Calculated work function and density of states near the Fermi level of films with (10-10) faces

The work function and density of states near the Fermi level of 12 films with (10-10) faces were calculated with r2SCAN+rVV10. The program was VASP. The results are in the table. The atomic positions and cells had already been relaxed with PBEsol.

```
crystal	crystal structure	film	work function (eV)	DOS within 0.2 eV of the Fermi level (states/eV per atom)
Y3Mg3Tl2Au(10-10)	–	13 Å, Au at the surface	3.15	0.42
ZrHf2C3(10-10)	P-3m1	11.3 Å	3.92	0.47
TaNb2C3(10-10)	P-3m1	8.2 Å	4.15	0.33
Ni3BiAs2(10-10)	–	9 Å, Bi at the surface	4.24	0.68
Ni6Cu2AuSn3(10-10)	P-3m1	3.6 Å	4.50	0.60
TaNbWP3(10-10)	–	10 Å, W at the surface	4.65	0.61
WMoSi2(10-10)	P-3m1	5.4 Å	4.67	0.77
PdTe2(10-10)	CdI2 type	17.5 Å	4.90	0.39
CrSb(10-10)	NiAs type	6.8 Å	5.07	0.37
Pd(10-10)	P6_3/mmc	9.5 Å	5.25	2.04
Pt2Si(10-10)	P-62m	22.5 Å	5.25	0.21
SiC(10-10)	NiAs type	12.4 Å	6.20	0.32
```

In this table, knowing the density of states near the Fermi level does not tell us much about the work function. Of all the crystals, Pd(10-10) has the highest density of states near the Fermi level. It is 2.04 states/eV per atom. At the other end stands Pt2Si(10-10), with 0.21 states/eV per atom.